### Crystals of four elements: shear modulus, elastic constant C12 and band gap

The numbers below are calculated, not measured: shear modulus, elastic constant C12 and band gap for 18 crystals of four elements, obtained with PBE in the unnamed code.

| crystal | structure | shear modulus (GPa) | C12 (GPa) | band gap (eV) |
|---|---|---|---|---|
| RbTlSnF6 | P3m1 | 6 | 17.72 | 4.861 |
| CsLiCrO4 | F-43m | 12 | 29.38 | 2.860 |
| CaLa2CdAg4 | P4/mmm | 13 | 38.22 | 0.000 |
| Mg3ZnHg2Se6 | P3m1 | 15 | 36.53 | 0.456 |
| AlGaAg2Se4 | I-4 | 18 | 43.98 | 0.647 |
| Li2MgZnAg4 | R-3m | 18 | 45.88 | 0.000 |
| AlGaIn2Se6 | R3 | 20 | 55.07 | 0.000 |
| BeCd2Se2S | I-4m2 | 23 | 27.45 | 1.182 |
| Ni3SnPbS2 | R-3m | 26 | 53.34 | 0.000 |
| AlInAsP | P3m1 | 33 | 42.50 | 0.646 |
| ZnInTlO4 | R3m | 35 | 118.25 | 0.000 |
| ScAlBi2O6 | P-6m2 | 46 | 125.40 | 1.288 |
| Sc6Cr2CN | Fm-3m | 48 | 66.41 | 0.000 |
| NaLaZr2O6 | P4/mmm | 75 | 63.13 | 3.172 |
| Sr2MgMoO6 | Fm-3m | 79 | 78.84 | 2.059 |
| Ba2ScTaO6 | P4/mmm | 92 | 84.28 | 1.170 |
| KScTi2O6 | Fm-3m | 97 | 100.59 | 1.151 |
| SrGe2PbO6 | P4/mmm | 108 | 104.33 | 0.000 |

The shear modulus ranges from 6 GPa for RbTlSnF6 up to 108 GPa for SrGe2PbO6. Shear modulus and elastic constant C12 broadly move in the same direction in this set: a higher shear modulus tends to come with a higher elastic constant C12. Sr2MgMoO6 and ZnInTlO4 go against the trend. The shear modulus is higher for Sr2MgMoO6 (79 GPa versus 35 GPa), but the elastic constant C12 of Sr2MgMoO6 (78.84 GPa) is lower than that of ZnInTlO4 (118.25 GPa). The mean shear modulus is 68 GPa for the 8 crystals that contain oxygen and 22 GPa for all the others.